**Crystals that contain sulfur and their calculated band gap, maximum zone-centre phonon frequency without LO shift, mean nearest-neighbour distance and density**

Gathered in the table are 8 crystals that contain sulfur, together with their band gap, maximum zone-centre phonon frequency without LO shift, mean nearest-neighbour distance and density as calculated with SIESTA 5.4.2 using PW91.

```
crystal     structure  band gap (eV)  max. phonon at Γ, no LO shift (cm⁻¹)  mean nearest-neighbour distance (Å)  density (g/cm³)
Mg3TeSeS         P3m1            1.5                                 345.4                                2.586              3.0
ZnCdSeS          P3m1            1.2                                 287.2                                2.458              4.8
GeSb2S4         I-4m2            0.0                                 215.6                                2.736              4.4
WS3            P6/mmm            0.0                                 457.8                                2.342              4.2
CdHgTeS          P3m1            0.0                                 248.8                                2.652              6.2
Hg2SeS           P3m1            0.0                                 259.9                                2.605              7.6
ZnNiS2           C2/m            0.0                                 352.3                                2.272              4.7
Cd2Hg2Te3S         Pm            0.0                                 248.1                                2.729              6.4
```

In most of these crystals a larger mean nearest-neighbour distance is matched by a lower maximum zone-centre phonon frequency without LO shift, although this holds as a tendency rather than a rule. One pair that goes against it is Mg3TeSeS and ZnCdSeS. Although Mg3TeSeS has the larger mean nearest-neighbour distance, 2.586 Å compared with 2.458 Å, its maximum zone-centre phonon frequency without LO shift of 345.4 cm⁻¹ is higher than the 287.2 cm⁻¹ of ZnCdSeS. ZnNiS2 has the smallest mean nearest-neighbour distance in the table, 2.272 Å, whereas that of GeSb2S4, 2.736 Å, is the largest.